Formation energy and net spin moment per atom for crystals that contain germanium

This page gathers formation energy and net spin moment per atom for 19 crystals that contain germanium. None of these numbers are measured. They come from PBE+U calculations run in VASP. Unlike the other columns, the mean atomic mass is taken from the formula and not from the calculations.

| crystal | structure | mean atomic mass (u) | formation energy (eV/atom) | net moment per atom (μB) |
|---|---|---|---|---|
| VTlGe3O9 | P-6c2 | 44 | -2.02 | 0.00 |
| VFeGe2O6 | C2/c | 35 | -2.04 | 0.00 |
| Gd2Ru3Ge5 | Ibam | 98 | -0.61 | 0.00 |
| NiCuGe2O6 | C2/c | 36 | -1.65 | 0.00 |
| Li2VGeO4 | Pmn2_1 | 25 | -2.20 | 0.00 |
| TlFeGeO4 | P2_13 | 57 | -1.70 | 0.00 |
| Na2VGe3O9 | P6_3/m | 31 | -2.16 | 0.00 |
| BaNiGeO4 | P2_12_12_1 | 48 | -2.22 | 0.00 |
| CaVGeO5 | C2/c | 30 | -2.68 | 0.12 |
| Ba3FeGe5O14 | P1 | 46 | -2.48 | 0.17 |
| K2FeGe2O6 | C222_1 | 34 | -2.06 | 0.36 |
| MnTl2Ge2O6 | Fdd2 | 64 | -1.79 | 0.46 |
| FeCuGe2O6 | C222 | 36 | -1.67 | 0.50 |
| Eu2ZnGe2O7 | P-42_1m | 52 | -2.56 | 1.17 |
| Eu3Rh9Ge2Pb3 | P-62m | 126 | -0.36 | 1.22 |
| EuGe2P2 | P4_2mc | 72 | -0.47 | 1.40 |
| EuAl2GeSn | Pnma | 79 | -0.27 | 1.41 |
| Na3Eu3GeAs4 | P6_3mc | 82 | -0.74 | 1.94 |
| Eu2LuGe3 | Fddd | 116 | -0.40 | 2.38 |

If you compare pairs of crystals, the one with the higher formation energy mostly also has the higher mean atomic mass. Not every pair follows this. For VFeGe2O6 the formation energy is -2.04 eV/atom and the mean atomic mass is 35 u. For Eu2ZnGe2O7 they are -2.56 eV/atom and 52 u. So the higher formation energy here comes with the lower mean atomic mass. A further counterexample: K2FeGe2O6 has a higher formation energy than Ba3FeGe5O14 (-2.06 eV/atom and -2.48 eV/atom), yet the mean atomic mass of K2FeGe2O6 is lower, at 34 u against 46 u for Ba3FeGe5O14. Averaged over the 13 crystals that contain oxygen, the formation energy is -2.09 eV/atom, compared with -0.47 eV/atom for the rest. Among these crystals, EuAl2GeSn has the highest formation energy (-0.27 eV/atom) and CaVGeO5 the lowest (-2.68 eV/atom).